How crystals of four elements compare in minimum direct gaps

What follows are the calculated minimum direct gaps of 11 crystals of four elements. The method was rSCAN, and the program was GPAW 26.7.0. The atomic positions and cells come from an earlier relaxation with PBEsol. The mean atomic mass needs no simulation. Each formula determines it.

```
crystal     structure  minimum direct gap (eV)  mean atomic mass (u)
Sc2AlGaO6          R3                     5.45                    28
KLiTa2O6           R3                     5.08                    50
LiSbBr2F2      Pmn2_1                     3.33                    54
Ca2ZrTiO6      P4/mmm                     3.01                    32
BaSrTi2O6          Pm                     2.77                    42
GaInTl2F6       Fm-3m                     2.20                    71
InCuSi2O6        C2/c                     1.68                    33
AlGaCu2Te4        I-4                     1.08                    92
Cd4TeSe2S        Pmm2                     0.93                    96
RbKPtI6         F-43m                     0.44                   120
GaInCu2Se4        I-4                     0.34                    78
```

The minimum direct gap spans a range from 0.34 eV for GaInCu2Se4 to 5.45 eV for Sc2AlGaO6. Look down the table, and a pattern appears. A higher mean atomic mass generally goes with a smaller minimum direct gap. Compare LiSbBr2F2 with InCuSi2O6. The mean atomic mass is 54 u for LiSbBr2F2 and 33 u for InCuSi2O6. The minimum direct gap is 3.33 eV for LiSbBr2F2 and 1.68 eV for InCuSi2O6. So LiSbBr2F2 has the higher mean atomic mass but the larger minimum direct gap. One more pair runs against the pattern, KLiTa2O6 and Ca2ZrTiO6. Of the two, KLiTa2O6 has the higher mean atomic mass, 50 u against 32 u. Its minimum direct gap is still larger, at 5.08 eV compared with 3.01 eV for Ca2ZrTiO6. Among the crystals, 5 contain oxygen. Their mean minimum direct gap is 3.60 eV, compared with 1.39 eV for the others.